The table lists the mean nearest-neighbour distance and density of 9 elemental crystals, calculated with r2SCAN+rVV10 in VASP.

```
crystal	mean nearest-neighbour distance (Å)	density (g/cm³)
Sr (bcc)	4.15	2.653
Se (P3_221)	2.39	4.888
Ge (diamond)	2.45	5.299
Sn (diamond)	2.83	5.648
Te (P3_221)	2.86	6.160
Te (Pmma)	3.08	6.581
Sb (Pm-3m)	3.08	6.952
Ag (hcp)	2.89	10.492
Ir (bcc)	2.68	21.524
```

The density and the mean nearest-neighbour distance show no clear relation in this table. Ir has the highest density in the table at 21.524 g/cm³, while Sr has the lowest at 2.653 g/cm³.